The following minimum direct gaps of 13 crystals that contain silicon come from calculations I ran in the unnamed plane-wave code with PBE0. The geometries come from a prior relaxation with r2SCAN. The mean atomic mass column comes from the formula alone, not from the calculations.

```
crystal	mean atomic mass (u)	minimum direct gap (eV)
Zn2SiGeSb4 (I-4)	90	1.5
Si4Sn (C2/m)	46	1.6
HfTiSi2S8 (I-4m2)	45	2.7
Zn2SiGeP4 (I-4)	44	2.7
La2Ag2Si3O10 (I4/mmm)	43	3.9
Si4Ge (C2/m)	37	2.1
Zr3SiO8 (Pmmm)	36	3.6
K2La2Si3O10 (I4/mmm)	35	5.8
Na2La2Si3O10 (I4/mmm)	33	6.1
Zn2SiO4 (Pbam)	32	5.0
Li2La2Si3O10 (I4/mmm)	32	6.0
CaCdSi2O6 (C2/c)	30	6.4
CaZnSi2O6 (C2/c)	26	7.1
```

Of all entries, CaZnSi2O6 shows the largest minimum direct gap (7.1 eV) and Zn2SiGeSb4 the smallest (1.5 eV). As a rule, a higher mean atomic mass goes with a smaller minimum direct gap here, with some exceptions. The tendency does not hold for HfTiSi2S8 and Si4Ge. Although HfTiSi2S8 has the higher mean atomic mass, 45 u compared with 37 u, its minimum direct gap of 2.7 eV is larger than the 2.1 eV of Si4Ge. Taking only the 8 crystals that contain oxygen, the mean minimum direct gap is 5.5 eV, compared with 2.1 eV for all other entries. I find no consistent direction in minimum direct gap as one element moves down its group: Li2La2Si3O10 6.0 eV, Na2La2Si3O10 6.1 eV, K2La2Si3O10 5.8 eV.